Overview of crystals that contain zirconium with calculated Young's modulus, formation energy, longitudinal speed of sound and transverse speed of sound

The table lists the Young's modulus, formation energy, longitudinal speed of sound and transverse speed of sound of 11 crystals that contain zirconium, calculated with PBEsol in the unnamed code.

| crystal | Young's modulus (GPa) | formation energy (eV/atom) | longitudinal speed of sound (km/s) | transverse speed of sound (km/s) |
|---|---|---|---|---|
| ZrHfS4 (P2_1/m) | 105.8 | -1.589 | 4.9 | 2.697 |
| Zr4Ti4CuAg3 (I4mm) | 114.5 | -0.068 | 4.9 | 2.433 |
| MgZrTiO5 (Cmc2_1) | 171.0 | -3.165 | 7.7 | 3.977 |
| Zr2PC (P-3m1) | 183.7 | -1.021 | 6.6 | 3.362 |
| Zr6TeSe5 (P-62m) | 189.3 | -1.315 | 5.5 | 3.197 |
| Zr2AlSi2 (Immm) | 212.2 | -0.822 | 7.0 | 4.033 |
| Zr4Si7Ge (Cm) | 238.5 | -0.747 | 7.1 | 4.317 |
| Zr2TiSi2 (P4/mbm) | 241.7 | -0.920 | 7.1 | 4.228 |
| Ba4Zr3HfO12 (Im-3m) | 249.2 | -3.392 | 6.6 | 3.830 |
| ZrTiN2 (P4/mmm) | 425.7 | -1.847 | 8.8 | 5.135 |
| ZrTa3C4 (Pm-3m) | 549.8 | -0.754 | 7.0 | 4.258 |

The formation energy ranges from -3.392 eV/atom for Ba4Zr3HfO12 to -0.068 eV/atom for Zr4Ti4CuAg3. Sorting by formation energy leaves the longitudinal speed of sound without a recognizable pattern.

Calculations of this kind do not show whether all of these crystals can be made, and some of them exist only on paper.